Each row of the table below is one of 6 point defects in crystals that contain phosphorus. The columns give the gap between filled and empty levels, substitution energy and change in volume per atom, which we calculated with r2SCAN+D4 in the unnamed plane-wave code.

| crystal | crystal structure | defect | gap between filled and empty levels (eV) | substitution energy (eV) | change in volume (%) |
|---|---|---|---|---|---|
| Cu3PSe4 | Pmn2_1 | I-doped, cell of 32 atoms | 0.00 | 0.79 | 2.83 |
| B3PC6N2 | P1 | O-doped, cell of 48 atoms | 0.82 | −0.06 | 0.99 |
| Al4SbAs2P | P-42m | N-doped, cell of 64 atoms | 0.77 | 0.37 | −1.97 |
| AlInP2 | P-4m2 | Ga-doped, cell of 32 atoms | 1.90 | 0.50 | −0.05 |
| AlGaInP3 | P3m1 | Cd-doped, +1% biaxial strain in the (0001) plane, cell of 24 atoms | 0.00 | 1.16 | 0.40 |
| CdP2 | Pna2_1 | Tl-doped, cell of 24 atoms | 0.00 | 1.46 | 1.92 |

Next we compared the substitution energy with the gap between filled and empty levels. Crystals with a higher substitution energy mostly had a smaller gap between filled and empty levels, though not in every case. The trend breaks for Ga-doped AlInP2 and O-doped B3PC6N2. Although the substitution energy of Ga-doped AlInP2 is higher (0.50 eV, compared with −0.06 eV for O-doped B3PC6N2), the gap between filled and empty levels of Ga-doped AlInP2 is larger (1.90 eV, compared with 0.82 eV). The defects we considered were neutral. Their energies referred to atoms exchanged with the pure elements.